# Computed density of states near the Fermi level, surface energy and work function of films that contain palladium

Each row holds one of 8 films that contain palladium. The columns give density of states near the Fermi level, surface energy and work function. The values come from calculations with r2SCAN in the unnamed plane-wave code.

```json
[
  {"crystal": "CuAuPdSn2(11-20)", "crystal structure": "P3m1", "film": "6.7 Å", "DOS within 0.2 eV of the Fermi level (states/eV per atom)": 0.4, "surface energy (J/m²)": 0.7, "work function (eV)": 4.5},
  {"crystal": "GaNiPdAs(100)", "crystal structure": "Pmn2_1", "film": "7.0 Å", "DOS within 0.2 eV of the Fermi level (states/eV per atom)": 0.5, "surface energy (J/m²)": 1.2, "work function (eV)": 4.8},
  {"crystal": "Ti3CoPd2Ge3(010)", "crystal structure": "Amm2", "film": "17.2 Å", "DOS within 0.2 eV of the Fermi level (states/eV per atom)": 0.7, "surface energy (J/m²)": 2.1, "work function (eV)": 3.9},
  {"crystal": "PdSe2(010)", "crystal structure": "Pa-3", "film": "9.5 Å", "DOS within 0.2 eV of the Fermi level (states/eV per atom)": 0.4, "surface energy (J/m²)": 0.3, "work function (eV)": 5.0},
  {"crystal": "Ta8Pd(100)", "crystal structure": "I4/mmm", "film": "9.6 Å", "DOS within 0.2 eV of the Fermi level (states/eV per atom)": 1.0, "surface energy (J/m²)": 3.3, "work function (eV)": 3.8},
  {"crystal": "Pd2Pt(001)", "crystal structure": "I4/mmm", "film": "17.8 Å", "DOS within 0.2 eV of the Fermi level (states/eV per atom)": 1.9, "surface energy (J/m²)": 1.7, "work function (eV)": 5.0},
  {"crystal": "TiPdSi2(010)", "crystal structure": "Pmc2_1", "film": "14.3 Å", "DOS within 0.2 eV of the Fermi level (states/eV per atom)": 0.5, "surface energy (J/m²)": 1.4, "work function (eV)": 4.7},
  {"crystal": "AlPd8(001)", "crystal structure": "I4/mmm", "film": "5.8 Å", "DOS within 0.2 eV of the Fermi level (states/eV per atom)": 1.2, "surface energy (J/m²)": 1.8, "work function (eV)": 4.9}
]
```

The table shows a tendency. As the density of states near the Fermi level grows, the surface energy mostly grows as well. Compare Pd2Pt(001) with Ti3CoPd2Ge3(010). The density of states near the Fermi level of Pd2Pt(001) is higher: 1.9 states/eV per atom against 0.7 states/eV per atom. The surface energy of Pd2Pt(001) is lower: 1.7 J/m² against 2.1 J/m².